Table of change in volume per atom and density of states near the Fermi level for point defects in crystals that contain silicon

Listed here are 12 point defects in crystals that contain silicon with their change in volume per atom and density of states near the Fermi level, as calculated with r2SCAN in VASP.

| crystal | crystal structure | defect | change in volume (%) | DOS within 0.4 eV of the Fermi level (states/eV per atom) |
|---|---|---|---|---|
| PdPtSi2 | Pmn2_1 | 12.5% Co | −1.457 | 0.25 |
| Ni3PtSiGe | P3m1 | 25% Pd | −0.422 | 0.44 |
| NbSiC2 | Pm | 20% Ta | −0.117 | 0.29 |
| TaW3Si8 | P4/mmm | Mo-doped, cell of 24 atoms | −0.013 | 0.21 |
| Ti5Si3 | P6_3/mcm | 5% Nb | 0.086 | 0.67 |
| Si3Sn2 | R3m | 16.7% P | 0.181 | 0.29 |
| Si3Ge2C | P3m1 | As-doped, cell of 24 atoms | 0.316 | 0.12 |
| Ba3Al2Si2 | Immm | 25% Ge | 0.407 | 0.42 |
| Si2GeC | P-4m2 | 12.5% Al | 0.568 | 0.13 |
| HfReSi | P-62m | 16.7% Ga | 0.766 | 0.35 |
| MoSi | P2_13 | 6.25% Bi | 2.680 | 0.60 |
| NiSi | P2_13 | 25% In | 11.181 | 0.33 |

Between change in volume per atom and density of states near the Fermi level there is no evident link in these data. No crystal here exceeds the change in volume per atom of NiSi with 25% In, which is 11.181 %, and none falls below that of PdPtSi2 with 12.5% Co, which is −1.457 %.